### Volume per atom, density and formation energy of crystals of space group P3m1

We look at 11 crystals of space group P3m1. The table gives their volume per atom, density and formation energy. The values were calculated in ABINIT with PBEsol. The mean atomic mass does not come from the calculations. It is found from the formula alone.

| crystal | volume per atom (Å³) | density (g/cm³) | formation energy (eV/atom) | mean atomic mass (u) |
|---|---|---|---|---|
| LuAlO3 | 11.59 | 7.164 | -3.093 | 49.99 |
| Mg2Zn2SeS3 | 21.67 | 3.396 | -1.067 | 44.32 |
| MgSnN2 | 14.11 | 5.032 | -0.340 | 42.76 |
| Al3SbAsP | 23.97 | 3.563 | -0.322 | 51.43 |
| RbAu3PBr | 28.37 | 7.680 | -0.279 | 131.21 |
| Ga3SbAsP | 23.71 | 5.099 | -0.226 | 72.80 |
| ZnHg2Te3 | 32.43 | 7.248 | -0.203 | 141.56 |
| Ga3AsPN | 17.90 | 5.087 | -0.185 | 54.85 |
| Hg2TeSe | 31.84 | 7.924 | -0.147 | 151.94 |
| In3SbAsP | 29.34 | 5.397 | -0.118 | 95.35 |
| InAlSb2 | 31.77 | 5.034 | -0.078 | 96.33 |

Crystals with a larger volume per atom mostly have a higher mean atomic mass as well. The trend fails for Mg2Zn2SeS3 and LuAlO3. Their volume per atom values are 21.67 Å³ and 11.59 Å³. Their mean atomic mass values are 44.32 u and 49.99 u. The mean atomic mass of Mg2Zn2SeS3 is lower, although its volume per atom is larger.